## Mean nearest-neighbour distance and elastic constant C12 of crystals that contain nitrogen

The mean nearest-neighbour distance and elastic constant C12 below are computed values. We got them with PBEsol in VASP, for 7 crystals that contain nitrogen.

```
crystal            mean nearest-neighbour distance (Å)  C12 (GPa)
GaAlN2 (P-4m2)                                  1.9083         52
LiFeN (P6_3mc)                                  1.9158        161
In6As5N (P31m)                                  2.4332         50
AlNO4 (P3_221)                                  1.4391         50
Al2GaAs2N (I-4m2)                               2.2083         62
HfTiCN (P3m1)                                   2.1868        154
Ga3InN4 (P4/mmm)                                2.0746         64
```

Compare the elastic constant C12 with the mean nearest-neighbour distance. There's no clear pattern in this table. The mean nearest-neighbour distance runs from 1.4391 Å for AlNO4 up to 2.4332 Å for In6As5N.